Crystals that contain oxygen: band gap and mean nearest-neighbour distance

The table below lists 7 crystals that contain oxygen with their band gap and mean nearest-neighbour distance. All values were calculated with PBEsol in the unnamed plane-wave code.

```
crystal                   band gap (eV)  mean nearest-neighbour distance (Å)
RbWO3 (cubic perovskite)            0.0                                 2.14
MgZnO2 (P4/mmm)                     1.6                                 2.12
Ca2TiPbO6 (I4/m)                    1.7                                 2.06
ZrTi2Pb3O9 (P4mm)                   1.6                                 2.04
MgHfO3 (P4mm)                       2.0                                 2.01
ZrTi3O8 (P2/m)                      2.0                                 1.97
SrCaO4 (I422)                       2.6                                 1.83
```

If you compare pairs of crystals, the one with the larger band gap mostly has the smaller mean nearest-neighbour distance. The tendency does not hold for Ca2TiPbO6 and ZrTi2Pb3O9. The band gap of Ca2TiPbO6 is 1.7 eV and that of ZrTi2Pb3O9 is 1.6 eV, but the mean nearest-neighbour distance of Ca2TiPbO6 (2.06 Å) is larger than that of ZrTi2Pb3O9 (2.04 Å). The mean nearest-neighbour distance ranges from 1.83 Å for SrCaO4 up to 2.14 Å for RbWO3.